# Table of density and formation energy for crystals of space group P3m1

This table covers 14 crystals of space group P3m1. For each one it gives the density and formation energy. We calculated these with PBEsol, using the unnamed code.

| crystal | density (g/cm³) | formation energy (eV/atom) |
|---|---|---|
| HfNbN | 11.1 | -1.18 |
| HfAlCN | 8.7 | -0.44 |
| MgGeAsN | 4.3 | -0.36 |
| TbYZr2Cu4Ru4 | 9.4 | -0.23 |
| Al2Ga4Sb3As3 | 5.0 | -0.21 |
| Hg6Se5S | 8.0 | -0.20 |
| Al3Sb2As | 4.1 | -0.19 |
| Ga6Sb3As2P | 5.3 | -0.18 |
| SnSbCl | 5.2 | -0.18 |
| Ga3AsPN | 5.1 | -0.17 |
| Cr5P4I4 | 5.5 | -0.14 |
| HfWSi | 12.4 | 0.02 |
| Co3Ni2Ru | 9.9 | 0.09 |
| GaIn3AsN3 | 6.5 | 0.09 |

Of all the crystals, HfWSi has the highest density (12.4 g/cm³). Al3Sb2As has the lowest density (4.1 g/cm³). For these crystals, the density does not follow the formation energy in any clear way.